## Crystals that contain titanium: volume per atom and Drude plasma energy

Values of volume per atom and Drude plasma energy for 8 crystals that contain titanium are given below. They were calculated with VASP 6.6.1 at the PBEsol level.

```
crystal	volume per atom (Å³)	Drude plasma energy (eV)
ZrTiGe2 (P2/m)	17.116	3.9
ZrTiSi4 (Amm2)	15.147	2.9
TiNbSi2 (Heusler)	14.940	5.5
ScTi2Ru3 (P-3m1)	14.651	5.5
Ti3SiN2 (Amm2)	13.334	3.0
TiCo2Mo (Cmmm)	12.480	5.6
HfTi2C3 (Immm)	10.726	3.5
TiTaNbN3 (Amm2)	10.295	3.3
```

TiCo2Mo has the highest Drude plasma energy in the table, at 5.6 eV. ZrTiSi4 has the lowest, at 2.9 eV. No clear link between the Drude plasma energy and the volume per atom is seen here.